## Results for crystals that contain silicon: density and volume per atom

I have now computed density and volume per atom for 11 crystals that contain silicon with PET-OMat-S, running UPET, and the results are collected in the following table. The mean atomic mass column is taken from the formulas and not from any of the runs.

| crystal | mean atomic mass (u) | density (g/cm³) | volume per atom (Å³) |
|---|---|---|---|
| Pt2SiO4 (spinel) | 69 | 9.646 | 11.86 |
| Ru2Si (Pnma) | 77 | 9.623 | 13.24 |
| ZrTaSi2 (P2_1/m) | 82 | 8.289 | 16.44 |
| MoSiGe (Cmcm) | 66 | 7.536 | 14.44 |
| Si4GePb2C5 (Cm) | 55 | 6.342 | 14.39 |
| ZrTiSiGe (P2_1/m) | 60 | 5.859 | 16.99 |
| Co2Pd3Si10 (Immm) | 48 | 5.394 | 14.74 |
| Si3Ge5C2 (Cm) | 47 | 4.493 | 17.42 |
| SiGeC (Imma) | 38 | 4.152 | 15.03 |
| SrAl2Si2 (P-3m1) | 40 | 2.871 | 22.87 |
| TiSiO4 (P-6m2) | 23 | 1.851 | 20.93 |

I find the largest volume per atom for SrAl2Si2, at 22.87 Å³, and the smallest volume per atom for Pt2SiO4, at 11.86 Å³. As far as I can see, the volume per atom tends to run against the density: where the density is higher, the volume per atom is usually smaller.

The trend fails for ZrTaSi2 and Si4GePb2C5. ZrTaSi2 leads in density, 8.289 g/cm³ to 6.342 g/cm³, and yet its volume per atom of 16.44 Å³ is larger than the 14.39 Å³ of Si4GePb2C5. The mean atomic mass explains why ZrTaSi2 is denser than Si4GePb2C5 even with a larger volume per atom. For ZrTaSi2 it is 82 u, for Si4GePb2C5 only 55 u. Density is this mass divided by the volume per atom, so the heavier atoms of ZrTaSi2 decide the comparison.